## Crystals that contain silicon, calculated Debye temperature and maximum zone-centre phonon frequency without LO shift

This table holds calculated Debye temperature and maximum zone-centre phonon frequency without LO shift for 12 crystals that contain silicon. The calculations used MACE-MPA-0 and were run in MACE.

| crystal | structure | elastic Debye temperature (K) | max. phonon at Γ, no LO shift (cm⁻¹) |
|---|---|---|---|
| Pd4Si3Ge | Pm | 353.85 | 313 |
| PdPtSiGe | Pmn2_1 | 291.00 | 340 |
| Ni6Ru2Si3Ge | P3m1 | 278.76 | 346 |
| Ni4Si3Ge | P2_1 | 468.96 | 366 |
| Fe2SiGe | P-6m2 | 516.99 | 370 |
| Zr2AlSi2 | Immm | 519.96 | 394 |
| ZrCo6Si6 | P6/mmm | 583.98 | 418 |
| ZrSiN2O | Cm | 501.67 | 814 |
| Hf3Si3N8 | R-3m | 625.24 | 841 |
| TiSiO4 | P-42_1m | 946.91 | 861 |
| LiInSi2O6 | Pmm2 | 564.10 | 875 |
| Si3SnO8 | Immm | 866.62 | 910 |

The maximum zone-centre phonon frequency without LO shift ranges from 313 cm⁻¹ for Pd4Si3Ge to 910 cm⁻¹ for Si3SnO8. Crystals with a higher maximum zone-centre phonon frequency without LO shift mostly have a higher Debye temperature as well. Ni6Ru2Si3Ge and Pd4Si3Ge go against this tendency. Ni6Ru2Si3Ge has the higher maximum zone-centre phonon frequency without LO shift of the two (346 cm⁻¹ against 313 cm⁻¹). Yet its Debye temperature is lower: 278.76 K against 353.85 K. ZrSiN2O and Zr2AlSi2 also break the trend. The maximum zone-centre phonon frequency without LO shift is higher for ZrSiN2O: 814 cm⁻¹ against 394 cm⁻¹. The Debye temperature of ZrSiN2O is nevertheless lower than that of Zr2AlSi2, at 501.67 K against 519.96 K. TiSiO4 and LiInSi2O6 have nearly the same maximum zone-centre phonon frequency without LO shift, 861 cm⁻¹ and 875 cm⁻¹. Their Debye temperatures differ clearly: 946.91 K against 564.10 K. Splitting the table, the 4 crystals that contain oxygen average 865 cm⁻¹ in maximum zone-centre phonon frequency without LO shift. The others average 424 cm⁻¹.